Calculations with r2SCAN in the unnamed plane-wave code yield the band gap and mean nearest-neighbour distance of the 9 crystals of space group P3m1 that contain hydrogen in the table. No calculation is needed for the mean atomic mass, which follows from the formula.

```json
[
  {"crystal": "AlGePbH", "band gap (eV)": 0.00, "mean nearest-neighbour distance (Å)": 2.11, "mean atomic mass (u)": 77},
  {"crystal": "SrCdSnH2", "band gap (eV)": 0.00, "mean nearest-neighbour distance (Å)": 2.04, "mean atomic mass (u)": 64},
  {"crystal": "SrGaSiH", "band gap (eV)": 0.70, "mean nearest-neighbour distance (Å)": 2.10, "mean atomic mass (u)": 47},
  {"crystal": "Sr4AlGa3Si4H4", "band gap (eV)": 0.67, "mean nearest-neighbour distance (Å)": 2.10, "mean atomic mass (u)": 44},
  {"crystal": "KLuCdH6", "band gap (eV)": 1.38, "mean nearest-neighbour distance (Å)": 2.06, "mean atomic mass (u)": 37},
  {"crystal": "SrAlSiH", "band gap (eV)": 0.90, "mean nearest-neighbour distance (Å)": 2.11, "mean atomic mass (u)": 36},
  {"crystal": "KErZnH6", "band gap (eV)": 0.20, "mean nearest-neighbour distance (Å)": 1.91, "mean atomic mass (u)": 31},
  {"crystal": "KLaZnH6", "band gap (eV)": 1.91, "mean nearest-neighbour distance (Å)": 1.97, "mean atomic mass (u)": 28},
  {"crystal": "KLuMgH6", "band gap (eV)": 1.87, "mean nearest-neighbour distance (Å)": 2.01, "mean atomic mass (u)": 27}
]
```

Where the band gap is larger, the mean atomic mass is mostly lower. An exception is SrGaSiH: its band gap is larger than that of KErZnH6 (0.70 eV against 0.20 eV), yet its mean atomic mass is higher (47 u against 31 u). For the 4 crystals that contain potassium, the band gap averages 1.34 eV. The remaining crystals average 0.45 eV.